### Poisson's ratio, volume per atom and transverse speed of sound for a set of crystals that contain silver

For 8 crystals that contain silver, the Poisson's ratio, volume per atom and transverse speed of sound were computed with optB88-vdW, using CP2K. The results are given in the table.

| crystal | Poisson's ratio | volume per atom (Å³) | transverse speed of sound (km/s) |
|---|---|---|---|
| LiAgCl2 (R3m) | 0.42 | 23.763 | 1.11 |
| LaAg (CsCl type) | 0.38 | 28.304 | 1.39 |
| AlAg3 (Cu3Au type) | 0.37 | 17.421 | 1.74 |
| Sc2AgAu (Heusler) | 0.34 | 19.652 | 2.04 |
| YAg (CsCl type) | 0.32 | 23.996 | 2.07 |
| ScAg (CsCl type) | 0.33 | 20.225 | 2.24 |
| AgAsN2 (I-42d) | 0.35 | 13.452 | 2.47 |
| Ag2AsPN4 (I-4) | 0.33 | 12.330 | 2.99 |

Looking at the volume per atom column, the largest value is 28.304 Å³ for LaAg and the smallest is 12.330 Å³ for Ag2AsPN4. Crystals with a larger volume per atom mostly have a lower transverse speed of sound, though this is a tendency and not a strict rule. YAg and AlAg3 go against this trend. YAg has the larger volume per atom of the two (23.996 Å³ against 17.421 Å³), yet its transverse speed of sound (2.07 km/s) is higher than that of AlAg3 (1.74 km/s).